Calculated Fermi velocity and density of states near the Fermi level of crystals of two elements

Calculations with rSCAN in GPAW 26.7.0 were carried out for 9 crystals of two elements. The table gives the resulting Fermi velocity and density of states near the Fermi level. The geometries were taken from an earlier relaxation carried out with PBE. The mean atomic mass requires no calculation of the crystal, as it is fixed by the chemical formula.

\begin{tabular}{lrrrr}
\hline
crystal & structure & mean atomic mass (u) & mean Fermi velocity (×10⁵ m/s) & DOS within 0.2 eV of the Fermi level (states/eV per atom) \\
\hline
TiCu & CsCl type & 55.71 & 1.94 & 1.91 \\
Ca3In & Fm-3m & 58.76 & 4.29 & 0.66 \\
CoCu & WC type & 61.24 & 5.28 & 0.52 \\
NbC & zinc blende & 52.46 & 5.84 & 0.44 \\
Al2Pt & antifluorite & 83.01 & 10.37 & 0.38 \\
WSi & WC type & 105.96 & 5.00 & 0.31 \\
HfN & rock salt & 96.25 & 10.99 & 0.30 \\
LiAg & CsCl type & 57.41 & 10.73 & 0.28 \\
LiAg2 & P-3m1 & 74.23 & 11.50 & 0.28 \\
\hline
\end{tabular}

Across the table, the density of states near the Fermi level tends to decrease as the Fermi velocity increases, though not in every case. Not every pair follows the trend, however. NbC has a higher Fermi velocity than WSi, with 5.84 ×10⁵ m/s compared with 5.00 ×10⁵ m/s, but its density of states near the Fermi level of 0.44 states/eV per atom is higher than the 0.31 states/eV per atom of WSi.